Quantum ESPRESSO was used with PBEsol to calculate work function and surface energy. The calculations cover 11 films with (10-10) faces. The table below gives the results.

```
crystal         crystal structure    film  work function (eV)  surface energy (J/m²)
TaNb2N3(10-10)                R32   4.4 Å                 4.0                  3.332
NiS(10-10)              NiAs type   5.9 Å                 5.4                  0.525
LiNbS2(10-10)            P6_3/mmc  14.4 Å                 4.7                  1.608
RhTe2(10-10)            CdI2 type  10.2 Å                 4.8                  0.838
Sr3P2(10-10)                P-3m1  17.6 Å                 3.5                  1.086
CuAuSb2(10-10)              P-3m1  14.8 Å                 4.4                  0.546
Ir(10-10)                     hcp  14.1 Å                 5.6                  2.703
Pb5Sb(10-10)                  R32   6.9 Å                 3.7                  0.340
CuAuSn2(10-10)              P-3m1  14.7 Å                 4.3                  0.833
Al5Mo(10-10)               P6_322   4.2 Å                 4.5                  2.040
RhPb(10-10)                P6/mmm  16.4 Å                 4.2                  1.229
```

No clear tendency links the surface energy to the work function in these data.